# A look at crystals of four elements through their minimum optical phonon frequency, shear modulus and density of states near the Fermi level

None of the numbers in this table were measured. They are the minimum optical phonon frequency, shear modulus and density of states near the Fermi level of 8 crystals of four elements, computed with PBE in VASP 6.6.1. The mean atomic mass was not computed in the calculations but derived from the formula.

| crystal | min. optical phonon at Γ (cm⁻¹) | shear modulus (GPa) | DOS within 0.2 eV of the Fermi level (states/eV per atom) | mean atomic mass (u) |
|---|---|---|---|---|
| TaW2CN2 (Amm2) | 176 | 234 | 0.333 | 98.1 |
| TaNbAsP (P3m1) | 171 | 112 | 0.193 | 94.9 |
| Zr3Ru2WSi3 (Amm2) | 121 | 107 | 0.391 | 82.7 |
| NiCuIrRu (Pmm2) | 115 | 110 | 1.013 | 103.9 |
| ZnAl3FeNi3 (P4mm) | 114 | 77 | 0.593 | 47.3 |
| TiAl5CoMo (P4/mmm) | 74 | 65 | 0.741 | 42.2 |
| TiAl5CoW (P4/mmm) | 71 | 69 | 0.712 | 53.2 |
| Li2PbAsN (P4/mmm) | −31 | 29 | 0.574 | 62.0 |

There is a general tendency in the table for a higher shear modulus to go along with a higher minimum optical phonon frequency. The tendency does not hold everywhere. Compared with Zr3Ru2WSi3, NiCuIrRu has a higher shear modulus (110 GPa against 107 GPa) but a lower minimum optical phonon frequency (115 cm⁻¹ against 121 cm⁻¹). If we separate the 3 crystals that contain tungsten from the rest, the mean shear modulus comes to 137 GPa for that group and 79 GPa for the others. The highest shear modulus belongs to TaW2CN2 (234 GPa), while Li2PbAsN has the lowest (29 GPa).

If any phonon frequency in the table is negative, the structure has an imaginary mode. That is enough to say that the crystal is not stable in this form.